Please find below the electron affinity, minimum direct gap and ionisation energy of 6 sheets that contain sulfur, which I calculated with vdW-DF2 in SIESTA 5.4.2. The calculations used crystal structures that had previously been relaxed with PBE+D3(BJ).

| crystal | form | electron affinity (eV) | minimum direct gap (eV) | ionisation energy (eV) |
|---|---|---|---|---|
| MoSeS | single layer | 4.206 | 1.59 | 5.794 |
| Ga2SeS | 2 layers | 4.050 | 1.83 | 5.838 |
| W4MoS10 | single layer | 4.237 | 1.88 | 6.116 |
| HfS3 | 2 layers | 5.063 | 1.23 | 6.215 |
| In3Se2S | single layer | 4.519 | 1.81 | 6.225 |
| ZrHfS4 | single layer | 5.469 | 1.15 | 6.602 |

There is a general tendency for the ionisation energy to be higher where the electron affinity is larger. This does not hold for MoSeS and Ga2SeS. The electron affinity of MoSeS is larger, at 4.206 eV against 4.050 eV, but its ionisation energy is lower, at 5.794 eV against 5.838 eV. The mean ionisation energy is 5.952 eV for the 3 crystals that contain selenium, against 6.311 eV for the rest. In the table, ZrHfS4 has the highest ionisation energy and MoSeS the lowest ionisation energy, with values of 6.602 eV and 5.794 eV respectively.